**Computed values of mean nearest-neighbour distance and surface energy for films that contain tungsten**

For each of 17 films that contain tungsten, we calculated the mean nearest-neighbour distance and surface energy with PET-OMat-S, using UPET 0.3.1, and the results are collected in the table below.

```
crystal,crystal structure,film,mean nearest-neighbour distance (Å),surface energy (J/m²)
TiWO5(100),Pmn2_1,9.5 Å,1.84,0.71
TiWN2(10-10),P-3m1,4.9 Å,2.07,1.50
WSiGe(001),Cmcm,6.9 Å,2.58,1.70
TaW2N3(10-10),P-62m,17.3 Å,2.17,1.83
W3Si4Ge2(100),C2/m,12.0 Å,2.59,1.83
CrWSi4(100),Cmmm,6.7 Å,2.49,1.94
WP(100),Pnma,8.6 Å,2.46,2.13
VWSi4(010),Cmmm,15.6 Å,2.54,2.20
Ni4W(110),I4/m,4.0 Å,2.49,2.56
TaW(110),CsCl type,4.6 Å,2.66,2.71
TaW3(010),Cmmm,4.5 Å,2.62,2.88
NbW2(010),Cmmm,6.8 Å,2.73,2.88
RuWN(100),P4/nmm,7.0 Å,2.20,2.94
W3Mo2(010),Fmmm,8.9 Å,2.67,3.02
V2W3(110),C2/m,12.3 Å,2.57,3.17
WMo(100),Cmmm,7.8 Å,2.65,3.59
NbW8(100),I4/mmm,14.3 Å,2.70,3.95
```

At one end of the range is NbW2(010), whose mean nearest-neighbour distance is largest in the table at 2.73 Å, and at the other end is TiWO5(100), whose mean nearest-neighbour distance is smallest, at 1.84 Å. Crystals with a higher surface energy tend to have a larger mean nearest-neighbour distance as well, although the trend is not strict. RuWN(100) and W3Si4Ge2(100) are an example that does not fit. Although the surface energy of RuWN(100) is higher (2.94 J/m², versus 1.83 J/m² for W3Si4Ge2(100)), its mean nearest-neighbour distance is smaller (2.20 Å, versus 2.59 Å).